We calculated the minimum direct gap, surface energy, electron affinity and ionisation energy for 19 films that contain germanium with r2SCAN in VASP. The results are given in the table.

```
crystal            crystal structure    film  minimum direct gap (eV)  surface energy (J/m²)  electron affinity (eV)  ionisation energy (eV)
ZrGeO4(100)                     Cmmm   6.5 Å                      2.3                   0.84                    6.05                   8.300
Ge2SnO6(001)                    C2/c   7.9 Å                      1.7                   1.50                    5.89                   7.472
GeO2(001)                   P4_12_12  14.4 Å                      2.7                   1.69                    5.61                   8.339
MgGeO3(001)                     Pnma   7.4 Å                      2.4                   1.55                    4.58                   6.990
AlGeP(11-20)                    P3m1   7.8 Å                      0.8                   1.07                    4.56                   5.285
CdGeAs2(110)                   I-42d  16.8 Å                      0.8                   0.59                    4.39                   5.186
Ge4SnTe4Se(11-20)                R3m   6.3 Å                      0.9                   0.37                    4.28                   5.093
HgGeS(11-20)                    P3m1   7.1 Å                      1.5                   0.23                    4.15                   5.514
Sc2GeTe4(100)                  I-4m2   5.9 Å                      1.4                   0.20                    4.13                   5.075
Al4GeO8(001)                    C2/m  15.2 Å                      2.8                   1.74                    4.10                   6.870
GeTe(11-20)                      R3m   4.2 Å                      0.9                   0.22                    4.09                   4.824
Ge2SnTe2Se(11-20)               P3m1   8.4 Å                      1.1                   0.26                    4.05                   4.987
MgGeP2(010)                   Pna2_1  16.3 Å                      1.9                   0.70                    4.02                   5.652
GeSnN2(010)                     Ima2   3.8 Å                      1.4                   1.17                    3.95                   5.147
BaLi2GeS4(100)                 I-42m  16.7 Å                      2.5                   0.50                    3.83                   6.359
GeSn4Te4Se(11-20)                R3m   4.3 Å                      1.1                   0.18                    3.79                   4.908
SrGeTeO6(11-20)                 P312   5.1 Å                      2.6                   1.10                    3.61                   6.240
ThGeO4(001)                   I4_1/a  11.5 Å                      4.5                   1.08                    2.55                   7.046
Li2GeO3(100)                  Cmc2_1   9.7 Å                      4.5                   0.67                    1.98                   6.484
```

At one end of the range stood Al4GeO8(001), with a surface energy of 1.74 J/m², the highest surface energy in the table. At the other end stood GeSn4Te4Se(11-20), with 0.18 J/m². As a rule, though not without exceptions, the crystals with the higher ionisation energy were also those with the higher surface energy. One exception was BaLi2GeS4(100). Its ionisation energy of 6.359 eV was higher than the 5.147 eV of GeSnN2(010), but its surface energy of 0.50 J/m² was lower than the 1.17 J/m² of GeSnN2(010). The 8 crystals that contain oxygen had a mean surface energy of 1.27 J/m², against 0.50 J/m² for the rest.